Below are the transverse speed of sound, elastic constant C44, shear modulus and basal-plane phonon-limited resistivity at 300 K of 11 crystals that contain nitrogen. The values come from PBEsol calculations done in the unnamed code, not from measurement.

| crystal | structure | transverse speed of sound (km/s) | C44 (GPa) | shear modulus (GPa) | basal-plane phonon-limited resistivity at 300 K (μΩ cm) |
|---|---|---|---|---|---|
| Ti2N | P-31m | 4.55 | 85.65 | 106 | 93.72 |
| Hf2InN | P6_3/mmc | 2.81 | 103.00 | 97 | 22.10 |
| Ta2Nb2CN | P3m1 | 3.29 | 109.51 | 127 | 20.73 |
| Ta3MoN2 | P3m1 | 2.86 | 114.69 | 116 | 35.43 |
| Zr3HfN4 | I4/mmm | 4.24 | 122.84 | 162 | 11.24 |
| Hf2AlN | P6_3/mmc | 3.28 | 129.99 | 115 | 16.68 |
| Hf2WCN2 | P3m1 | 3.57 | 139.70 | 183 | 34.80 |
| Nb4AlSiN2 | P-6m2 | 3.69 | 151.54 | 95 | 42.68 |
| Hf3C2N | I4/mmm | 3.91 | 185.94 | 203 | 12.18 |
| Zr2HfN3 | P-3m1 | 4.15 | 201.70 | 165 | 12.11 |
| TaMo3N4 | P-3m1 | 4.61 | 239.96 | 231 | 11.68 |

Ti2N has the highest basal-plane phonon-limited resistivity at 300 K in the table, 93.72 μΩ cm, and Zr3HfN4 the lowest, 11.24 μΩ cm. In most cases, the crystal with the higher basal-plane phonon-limited resistivity at 300 K has the lower shear modulus. Against the tendency, the shear modulus of Hf2WCN2 is higher than that of Hf2AlN (183 GPa against 115 GPa), even though Hf2WCN2 has the higher basal-plane phonon-limited resistivity at 300 K (34.80 μΩ cm against 16.68 μΩ cm). A further exception is Hf3C2N compared with Zr3HfN4. The basal-plane phonon-limited resistivity at 300 K of Hf3C2N is higher (12.18 μΩ cm versus 11.24 μΩ cm), while its shear modulus is higher (203 GPa versus 162 GPa). Averaged over the 6 crystals that contain hafnium, the basal-plane phonon-limited resistivity at 300 K is 18.18 μΩ cm. For the rest it is 40.85 μΩ cm. With 35.43 μΩ cm and 34.80 μΩ cm, Ta3MoN2 and Hf2WCN2 are nearly equal in basal-plane phonon-limited resistivity at 300 K, yet the shear modulus is 116 GPa for Ta3MoN2 and 183 GPa for Hf2WCN2.